In this section we look at 8 crystals of space group Cm that contain nitrogen, whose Poisson's ratio, transverse speed of sound and longitudinal speed of sound were calculated with PET-MAD-S 1.6+D3(BJ) in UPET and are given in the table below.

```
crystal,Poisson's ratio,transverse speed of sound (km/s),longitudinal speed of sound (km/s)
AlB2PN2,0.27,4.5,8.018
Al6Ga2P7N,0.26,4.3,7.466
AlGa3P2N2,0.25,4.0,6.949
Sc4AlGa3N8,0.25,5.2,8.926
Sc4AlGaIn2N8,0.24,4.8,8.199
Sc3AlIn2N6,0.23,4.8,8.110
Sc4AlIn3N8,0.23,4.8,8.019
YSc5InN7,0.20,5.2,8.435
```

The table suggests that the longitudinal speed of sound generally follows the transverse speed of sound: crystals whose transverse speed of sound is higher mostly have a longitudinal speed of sound that is higher too.